Calculated density of states near the Fermi level, density, Fermi velocity and mean nearest-neighbour distance of crystals of three elements

This table collects calculated density of states near the Fermi level, density, Fermi velocity and mean nearest-neighbour distance for 10 crystals of three elements, obtained with PBE in GPAW 26.7.0.

| crystal | DOS within 0.2 eV of the Fermi level (states/eV per atom) | density (g/cm³) | mean Fermi velocity (×10⁵ m/s) | mean nearest-neighbour distance (Å) |
|---|---|---|---|---|
| CoMoP2 (P-3m1) | 0.561 | 6.772 | 3.85 | 2.32 |
| MgNi2Sn (Heusler) | 0.514 | 7.358 | 6.39 | 2.67 |
| MnAl2W (P4/mmm) | 0.626 | 8.373 | 3.58 | 2.74 |
| LaNbC2 (P4/mmm) | 0.226 | 7.107 | 4.45 | 2.46 |
| Al2FeRu (P4/mmm) | 0.928 | 6.810 | 3.47 | 2.54 |
| NiSnAs2 (R3m) | 0.629 | 5.793 | 5.13 | 2.41 |
| TiIr2W (P4/mmm) | 0.846 | 16.910 | 4.10 | 2.75 |
| TiTaC2 (R-3m) | 0.305 | 9.774 | 6.62 | 2.20 |
| BaSiGe (R3m) | 0.266 | 4.533 | 3.84 | 2.86 |
| ZnGeTe2 (R-3m) | 0.306 | 6.464 | 7.00 | 2.92 |

Of all entries, TiIr2W has the highest density, 16.910 g/cm³, and BaSiGe the lowest, 4.533 g/cm³. In this table, density of states near the Fermi level and density show no clear relation.